## Calculated volume per atom, maximum zone-centre phonon frequency without LO shift and minimum optical phonon frequency for crystals that contain tellurium

Using UPET and PET-OMat-S, I worked out the volume per atom, maximum zone-centre phonon frequency without LO shift and minimum optical phonon frequency of 10 crystals that contain tellurium. The results are gathered in the table.

| crystal | structure | volume per atom (Å³) | max. phonon at Γ, no LO shift (cm⁻¹) | min. optical phonon at Γ (cm⁻¹) |
|---|---|---|---|---|
| Ge3SnTe4 | R-3m | 28.450 | 157.7 | −81.41 |
| ZnCd2Hg3Te6 | P3m1 | 35.524 | 168.1 | 16.84 |
| InCuTe2 | P-4m2 | 31.185 | 168.8 | 43.79 |
| CrCuTe2 | P-3m1 | 21.576 | 184.2 | 57.99 |
| MnGaCu2Te4 | I-4 | 27.887 | 202.2 | 52.78 |
| AlAgTe2 | P-3m1 | 25.451 | 260.7 | 48.84 |
| Ca2Hg2TeC | P-6 | 24.472 | 272.9 | −107.43 |
| Li2VTe2 | P-4m2 | 26.688 | 326.8 | 63.78 |
| Co3TeO6 | R3 | 11.103 | 620.7 | 121.63 |
| Ba2HgTeO6 | Fm-3m | 15.774 | 649.1 | −118.23 |

- I see a general tendency for the maximum zone-centre phonon frequency without LO shift to be lower when the volume per atom is larger. It is a tendency, not a law.
- The rule does not hold for Li2VTe2 compared with CrCuTe2. Its volume per atom is larger (26.688 Å³ versus 21.576 Å³), but its maximum zone-centre phonon frequency without LO shift is higher (326.8 cm⁻¹ versus 184.2 cm⁻¹).
- If I sort the table by maximum zone-centre phonon frequency without LO shift, Ba2HgTeO6 comes out on top at 649.1 cm⁻¹ and Ge3SnTe4 at the bottom at 157.7 cm⁻¹.
- On average, the maximum zone-centre phonon frequency without LO shift is 185.1 cm⁻¹ for the 3 crystals that contain copper and 350.9 cm⁻¹ for the rest.

I list imaginary frequencies as negative numbers in the table. Wherever one appears, the structure is not stable as it stands.